Using VASP at the r2SCAN level, we calculated the effective hole mass, minimum direct gap, effective electron mass and mean nearest-neighbour distance of 9 crystals that contain silicon. The results are tabulated below.

```
crystal,structure,hole mass (mₑ),minimum direct gap (eV),electron mass (mₑ),mean nearest-neighbour distance (Å)
YInSi2O7,C2,2.52,4.35,0.5,1.730
YTaSiGeO8,I-4m2,2.61,4.05,1.9,1.770
Zr3Si3N8,P31c,1.15,2.60,1.7,1.823
CaSiAs2,I-42d,0.32,1.78,0.5,2.496
TiNiSi,half-Heusler,1.01,1.54,0.9,2.400
Ag2SiO3,Cmcm,1.20,1.30,0.7,1.809
ScSiO,R-3m,0.86,1.08,0.8,2.198
TiSiC2,P-4m2,1.23,0.82,0.5,1.942
Ag2HgSiTe3O,Cm,0.39,0.80,0.1,2.290
```

In terms of mean nearest-neighbour distance, the extremes are CaSiAs2 (2.496 Å) and YInSi2O7 (1.730 Å). Crystals with a larger mean nearest-neighbour distance generally have a smaller effective hole mass, although the trend is not without exceptions. For YTaSiGeO8 and YInSi2O7 the pattern is reversed: YTaSiGeO8 has the larger mean nearest-neighbour distance (1.770 Å vs 1.730 Å) but the larger effective hole mass (2.61 mₑ vs 2.52 mₑ). Whether each of these crystals can be made is not something this type of calculation can establish, and some exist only on paper.